### Results for crystals that contain germanium: onset of strong absorption and refractive index at 193 nm

Below are onset of strong absorption and refractive index at 193 nm for 13 crystals that contain germanium. All numbers come from our own r2SCAN (shifted to the HSE06 gap) calculations in VASP.

```
crystal        structure  onset of absorption above 10 per μm (eV)  refractive index at 193 nm
ZnGeO3               R-3                                       5.6                       2.170
Li8GeSnO8           Amm2                                       5.5                       1.922
ZnGeO3               R3c                                       5.1                       2.200
ZnCu2GeS4            I-4                                       2.7                       2.492
MgAg2GeSe4           I-4                                       2.5                       2.502
Mg2Ag4GeSnSe8         C2                                       2.4                       2.470
Cu2HgGeS4          I-42m                                       2.2                       2.248
Cu2HgGeTeS3           Cm                                       1.9                       2.123
CdCu2GeSe4         I-42m                                       1.9                       2.140
Mo3Si4Ge2             C2                                       1.5                       2.930
MoSiGe            P3_212                                       1.5                       2.909
Mo3SiGe5              C2                                       1.2                       2.708
Ge3Te2Se          I4/mmm                                       0.8                       1.014
```

The onset of strong absorption and the refractive index at 193 nm vary here without any clear connection. Among these crystals, Mo3Si4Ge2 shows the highest refractive index at 193 nm (2.930), while Ge3Te2Se shows the lowest (1.014). The 3 crystals that contain molybdenum have a mean refractive index at 193 nm of 2.849. The others average 2.128.